Runs with PBE in CP2K 2026.2 give the densities of states near the Fermi level of 9 crystals that contain tantalum shown below. These calculations use structures relaxed earlier with PBEsol. The calculations do not produce the mean atomic mass. The formula determines it.

```
crystal	structure	DOS within 0.2 eV of the Fermi level (states/eV per atom)	mean atomic mass (u)
TaSiGe	P4/mmm	0.27	93.9
TaMo3N4	P-6m2	0.33	65.6
Ta4WC5	R-3m	0.33	96.8
Ta4MoC5	R-3m	0.35	88.0
TaMoC2	P4/mmm	0.45	75.2
TaWMo	Fmm2	0.48	153.6
TaVIr2	P4/mmm	0.86	154.1
TaAg2W	Imm2	0.94	145.1
Ta6Mo	C2/m	1.08	168.8
```

Across the table, mean atomic masses and densities of states near the Fermi level mostly rise together. Exceptions exist, among them Ta4WC5 and TaMoC2. The mean atomic mass of Ta4WC5 is higher (96.8 u versus 75.2 u), while its density of states near the Fermi level is lower (0.33 states/eV per atom versus 0.45 states/eV per atom).